For 12 crystals of three elements, the maximum zone-centre phonon frequency without LO shift and mean nearest-neighbour distance were calculated with PET-MAD-S 1.6 using UPET 0.3.1. The results are given in the table.

\begin{tabular}{lrrr}
\hline
crystal & structure & max. phonon at Γ, no LO shift (cm⁻¹) & mean nearest-neighbour distance (Å) \\
\hline
RbIBr2 & P4/mmm & 234.6 & 2.9095 \\
SrZnAu5 & I-4m2 & 170.9 & 2.8133 \\
In2TeS & Ima2 & 296.2 & 2.8076 \\
AgInTe2 & P-4m2 & 171.6 & 2.7971 \\
Cd2IBr3 & P-6m2 & 186.3 & 2.7258 \\
SiSn2Pb & P-4m2 & 306.8 & 2.7130 \\
AlAgTe2 & I-42d & 307.2 & 2.6743 \\
Al3InAs4 & P-43m & 360.9 & 2.4886 \\
InB3Sb4 & P-43m & 535.8 & 2.3947 \\
TaVS5 & Pm & 410.2 & 2.3038 \\
HfNb2N3 & C2/m & 551.3 & 2.2122 \\
AuB3As3 & Pm & 986.8 & 1.8956 \\
\hline
\end{tabular}

- For most pairs of crystals in the table, the one with the larger mean nearest-neighbour distance has the lower maximum zone-centre phonon frequency without LO shift.
- Although the mean nearest-neighbour distance of RbIBr2 (2.9095 Å) is larger than that of AgInTe2 (2.7971 Å), the maximum zone-centre phonon frequency without LO shift of RbIBr2 (234.6 cm⁻¹) is higher than that of AgInTe2 (171.6 cm⁻¹).
- In2TeS and Cd2IBr3 also depart from the trend. In2TeS has the larger mean nearest-neighbour distance (2.8076 Å against 2.7258 Å) but the higher maximum zone-centre phonon frequency without LO shift (296.2 cm⁻¹ against 186.3 cm⁻¹).
- RbIBr2 has the largest mean nearest-neighbour distance of all entries, 2.9095 Å, while AuB3As3 has the smallest mean nearest-neighbour distance, 1.8956 Å.